Calculations with r2SCAN+rVV10 in VASP gave the densities of states near the Fermi level of 13 crystals that contain selenium, which are collected in this table. All crystals were taken in structures that had already been relaxed with rev-vdW-DF2. Unlike the other columns, the mean atomic mass followed directly from the chemical formula.

```
crystal           DOS within 0.2 eV of the Fermi level (states/eV per atom)  mean atomic mass (u)
CrNiAs2Se6 (C2)                                                       0.277                    73
NbCoSe4 (P-6m2)                                                       0.738                    78
NbMoSe4 (P-6m2)                                                       0.441                    84
Sc2GeTe3Se (R3m)                                                      0.131                    89
ReSeS (P6_3mc)                                                        0.735                    99
ReMoSe4 (Cm)                                                          0.416                   100
PtMoSe4 (P2/m)                                                        0.561                   101
PtMoSe4 (P-6m2)                                                       0.540                   101
RePbSe2S2 (P3m1)                                                      0.721                   103
PtWSe4 (P2/m)                                                         0.508                   116
PtReSe4 (P2/m)                                                        0.542                   116
Pt3TeSe5 (P31m)                                                       0.243                   123
ReTeSe (P-6m2)                                                        0.920                   131
```

In this set of crystals, the density of states near the Fermi level gave no clear indication of the mean atomic mass.